All values in the following table come from HSE06 calculations in VASP and give the band gap and electron affinity of 6 films with (100) faces. These calculations start from structures that had already been relaxed with r2SCAN.

| crystal | crystal structure | film | band gap (eV) | electron affinity (eV) |
|---|---|---|---|---|
| YSc4N5(100) | I4/m | 3.6 Å | 1.895 | 2.2 |
| HfSiO4(100) | P-42_1m | 4.5 Å | 6.763 | 2.6 |
| Al5As3P2(100) | I-4m2 | 4.0 Å | 2.828 | 3.4 |
| Sc2GeTe4(100) | I-4m2 | 5.9 Å | 1.424 | 3.8 |
| Al3Ga2Sb5(100) | Imm2 | 6.5 Å | 0.606 | 4.6 |
| PbO2(100) | rutile | 5.0 Å | 1.872 | 6.9 |

HfSiO4(100) shows the largest band gap in this set, 6.763 eV, and Al3Ga2Sb5(100) the smallest, 0.606 eV. There is a general tendency for the electron affinity to be smaller in crystals whose band gap is larger, with some exceptions. HfSiO4(100) and YSc4N5(100) break the pattern: HfSiO4(100) has the larger band gap of the two (6.763 eV versus 1.895 eV), and still its electron affinity (2.6 eV) is larger than that of YSc4N5(100) (2.2 eV). YSc4N5(100) and PbO2(100) have nearly the same band gap, 1.895 eV and 1.872 eV, yet their electron affinity differs clearly, at 2.2 eV and 6.9 eV.